**Crystals that contain chlorine compared by minimum optical phonon frequency, formation energy and shear modulus**

Using SevenNet-l3i5 in SevenNet, we computed the minimum optical phonon frequency, formation energy and shear modulus of 13 crystals that contain chlorine. The table summarizes what came out.

<table>
<tr><th>crystal</th><th>structure</th><th>min. optical phonon at Γ (cm⁻¹)</th><th>formation energy (eV/atom)</th><th>shear modulus (GPa)</th></tr>
<tr><td>CsRbSnCl6</td><td>F-43m</td><td>20.06</td><td>−1.54</td><td>4.4</td></tr>
<tr><td>Rb2ZnPtCl6</td><td>P-3m1</td><td>24.58</td><td>−1.27</td><td>4.6</td></tr>
<tr><td>Rb6Br5Cl</td><td>C2/m</td><td>24.72</td><td>−1.81</td><td>6.7</td></tr>
<tr><td>KPbCl3</td><td>cubic perovskite</td><td>−50.83</td><td>−1.47</td><td>8.5</td></tr>
<tr><td>KHgCl3</td><td>cubic perovskite</td><td>−41.19</td><td>−1.14</td><td>9.3</td></tr>
<tr><td>CuCl</td><td>wurtzite</td><td>31.75</td><td>−0.42</td><td>9.8</td></tr>
<tr><td>Na4MnTe2Cl2</td><td>I4/mmm</td><td>−38.07</td><td>−1.05</td><td>9.9</td></tr>
<tr><td>Ba4Mg2P3Cl3</td><td>C2/m</td><td>−37.29</td><td>−1.39</td><td>10.8</td></tr>
<tr><td>Pt2NCl</td><td>P4_2</td><td>22.57</td><td>0.37</td><td>12.7</td></tr>
<tr><td>Ni2NCl</td><td>P4_2</td><td>59.21</td><td>0.15</td><td>24.7</td></tr>
<tr><td>Sb4PClO4</td><td>C2/m</td><td>−34.67</td><td>−0.91</td><td>25.1</td></tr>
<tr><td>In4PClO4</td><td>C2/m</td><td>−58.24</td><td>−1.10</td><td>28.9</td></tr>
<tr><td>Y4AsClO4</td><td>C2/m</td><td>45.74</td><td>−2.95</td><td>29.0</td></tr>
</table>

In this table, minimum optical phonon frequency and shear modulus show no clear relation to each other. Averaged over the 3 crystals that contain phosphorus, the minimum optical phonon frequency is −43.40 cm⁻¹, compared with 9.85 cm⁻¹ for the remaining crystals.

The phonon frequencies are listed in the table. Where a value is negative, the frequency is in fact imaginary, and the structure is not stable in the form shown. Whether all of these crystals can be made is not something these calculations show, and a few exist only on paper.